# Point defects in crystals that contain nitrogen and their calculated outward shift of the neighbours, maximum shift of a host atom and defect formation energy

The following table gives the calculated outward shift of the neighbours, maximum shift of a host atom and defect formation energy for each of 10 point defects in crystals that contain nitrogen. All values were obtained with PET-OMAD-S in UPET.

| crystal | crystal structure | defect | mean outward shift of neighbours (Å) | max. shift of a host atom (Å) | defect formation energy (eV) |
|---|---|---|---|---|---|
| TaNbN2 | Cm | Nb vacancy (site 1 of 2), cell of 23 atoms | 0.1 | 0.126 | 2.607 |
| HfTi3C2N2 | Pmm2 | C vacancy (next to 6 Ti), cell of 31 atoms | 0.1 | 0.123 | 1.610 |
| Si2GeN4 | R3m | Ge vacancy (4-fold site), cell of 27 atoms | 0.1 | 0.123 | 9.018 |
| Hf3TiN4 | I4/mmm | Ti vacancy, cell of 31 atoms | 0.1 | 0.087 | 2.158 |
| NbN | NiAs type | Nb vacancy, cell of 35 atoms | 0.1 | 0.083 | -0.965 |
| Sc2AlGaN4 | R3m | N vacancy (next to 3 Al and 3 Ga), cell of 31 atoms | 0.0 | 0.076 | 2.563 |
| HfWCN | P3m1 | N vacancy, cell of 35 atoms | 0.0 | 0.017 | 3.661 |
| Hf4C3N | R-3m | N-on-C antisite (site 2 of 2), cell of 32 atoms | 0.0 | 0.016 | -2.283 |
| TaMo2N3 | Pmm2 | Mo-on-Ta antisite, cell of 24 atoms | 0.0 | 0.014 | 1.698 |
| Ta6CN2 | P312 | N vacancy (site 1 of 2), cell of 26 atoms | 0.0 | 0.014 | 3.705 |

A general tendency may be observed here: the larger the outward shift of the neighbours, the larger, as a rule, the maximum shift of a host atom. If we separate the 4 crystals that contain carbon from the rest, we find a mean maximum shift of a host atom of 0.043 Å for them and of 0.085 Å for the others.

The energies quoted are those of neutral defects, for atoms exchanged with the pure elements.